The table lists the minimum optical phonon frequency, lattice parameter c and lattice parameter b of 14 crystals of space group C222 that contain silicon. All values were calculated with MACE-MPA-0 in MACE 0.3.16.

<table>
<tr><th>crystal</th><th>min. optical phonon at Γ (cm⁻¹)</th><th>c (Å)</th><th>b (Å)</th></tr>
<tr><td>Si2GeS6</td><td>−74</td><td>7.184</td><td>11.11</td></tr>
<tr><td>Hf2CoRu3Si4</td><td>−33</td><td>5.680</td><td>9.41</td></tr>
<tr><td>Si3Sn9O16</td><td>47</td><td>5.824</td><td>12.12</td></tr>
<tr><td>Hf2WMoSi8</td><td>70</td><td>4.842</td><td>8.83</td></tr>
<tr><td>HfSiGe2O8</td><td>107</td><td>5.315</td><td>9.45</td></tr>
<tr><td>HfTa2Si6</td><td>109</td><td>6.679</td><td>8.34</td></tr>
<tr><td>Ta2NbSi6</td><td>124</td><td>6.632</td><td>8.25</td></tr>
<tr><td>W2MoSi6</td><td>127</td><td>6.540</td><td>7.99</td></tr>
<tr><td>Ti2TaSi4Ge2</td><td>129</td><td>6.582</td><td>8.35</td></tr>
<tr><td>Ta2VSi6</td><td>132</td><td>6.537</td><td>8.19</td></tr>
<tr><td>Ta2MoSi6</td><td>133</td><td>6.593</td><td>8.16</td></tr>
<tr><td>Ti2TaSi6</td><td>136</td><td>6.529</td><td>8.21</td></tr>
<tr><td>Ti2NbSi6</td><td>164</td><td>6.521</td><td>8.24</td></tr>
<tr><td>Nb2CrSi6</td><td>169</td><td>6.531</td><td>8.16</td></tr>
</table>

The highest minimum optical phonon frequency belongs to Nb2CrSi6, at 169 cm⁻¹. The lowest minimum optical phonon frequency belongs to Si2GeS6, at −74 cm⁻¹. As a rule, the minimum optical phonon frequency is lower where the lattice parameter b is larger. The rule is not strict. An exception: Ti2NbSi6 has a larger lattice parameter b than W2MoSi6 (8.24 Å against 7.99 Å). Its minimum optical phonon frequency is higher all the same (164 cm⁻¹ against 127 cm⁻¹). The table marks imaginary frequencies with a negative sign. One such frequency is enough: the structure is not stable in this form.